Properties of crystals that contain indium: band gaps

This table contains band gaps of 12 crystals that contain indium, computed at the LAK level with VASP 6.6.1. Before these calculations, the structures were relaxed with PBEsol. Unlike the other columns, the mean atomic mass follows from the formula alone.

| crystal | structure | band gap (eV) | mean atomic mass (u) |
|---|---|---|---|
| Al2GaInN4 | Pm | 2.483 | 37 |
| ScGa2In3N6 | C2/m | 1.874 | 51 |
| Al7InSb7As | Cm | 1.606 | 77 |
| AlGa2In3N6 | Cm | 1.424 | 50 |
| AlGaIn2N4 | Cm | 1.248 | 48 |
| GaInAs2 | Pmn2_1 | 0.824 | 84 |
| Al2In5Sb7 | R3m | 0.718 | 106 |
| GaInSe2 | I222 | 0.277 | 86 |
| GaInSb2 | P3m1 | 0.000 | 107 |
| Y2InPdGe4 | P4/mmm | 0.000 | 86 |
| BaIn2CoAg | I4mm | 0.000 | 107 |
| InSbAsP | Pmm2 | 0.000 | 86 |

The 4 crystals that contain nitrogen have a mean band gap of 1.757 eV, against 0.428 eV for the remaining crystals. Where the mean atomic mass is higher, the band gap is usually smaller. Not all crystals follow this pattern. For ScGa2In3N6, the mean atomic mass is 51 u and thus higher than the 48 u of AlGaIn2N4, while the band gap of ScGa2In3N6 (1.874 eV) is larger than that of AlGaIn2N4 (1.248 eV).